### Calculated values: minimum optical phonon frequency, bulk modulus, mean nearest-neighbour distance and density of crystals of four elements

The table below lists minimum optical phonon frequency, bulk modulus, mean nearest-neighbour distance and density for 12 crystals of four elements, calculated with SevenNet-0 in SevenNet.

| crystal | structure | min. optical phonon at Γ (cm⁻¹) | bulk modulus (GPa) | mean nearest-neighbour distance (Å) | density (g/cm³) |
|---|---|---|---|---|---|
| ScAlSi2O7 | C2 | 125 | 163 | 1.705 | 3.38 |
| Zn4SiGeO8 | I-4 | 94 | 122 | 1.793 | 4.76 |
| Zn3AlGaO6 | R3m | 60 | 158 | 1.962 | 5.22 |
| TiIrRu2O8 | P2/m | -95 | 232 | 1.973 | 7.27 |
| La2NiSiO6 | P4/mmm | -195 | 176 | 1.998 | 6.76 |
| ZrTiNbN3 | Imm2 | 66 | 282 | 2.196 | 6.86 |
| MnFeNi9Pt | Amm2 | 66 | 195 | 2.468 | 10.11 |
| CoPdW8Si2 | P422 | 61 | 262 | 2.512 | 15.76 |
| Hf2Ru2AsP | P-6 | 35 | 200 | 2.532 | 11.60 |
| AlGaPt10P2 | Pmmm | 29 | 221 | 2.545 | 16.24 |
| ZrTi2MoSi8 | C222 | 107 | 148 | 2.557 | 4.80 |
| TaWMoSi6 | Cm | 82 | 200 | 2.631 | 8.27 |

Bulk modulus ranges from 122 GPa for Zn4SiGeO8 to 282 GPa for ZrTiNbN3. There is a positive tendency between density and bulk modulus. Where the density is higher, the bulk modulus is mostly higher too.

Hf2Ru2AsP goes against this: its density is higher than that of ZrTiNbN3 (11.60 g/cm³ against 6.86 g/cm³), yet its bulk modulus is lower (200 GPa against 282 GPa). MnFeNi9Pt and TiIrRu2O8 are another exception: MnFeNi9Pt has the higher density (10.11 g/cm³ against 7.27 g/cm³), yet its bulk modulus is lower (195 GPa against 232 GPa). The density of La2NiSiO6 (6.76 g/cm³) is close to that of ZrTiNbN3 (6.86 g/cm³). Their bulk modulus values, 176 GPa and 282 GPa, are not. The 5 crystals that contain oxygen have a mean bulk modulus of 170 GPa, the rest a mean of 215 GPa.

In this table an imaginary frequency is listed as a negative number. Any such entry shows that the structure, as given, is not stable. Not all of these crystals are necessarily makeable. The calculations don't address that, and some exist only on paper.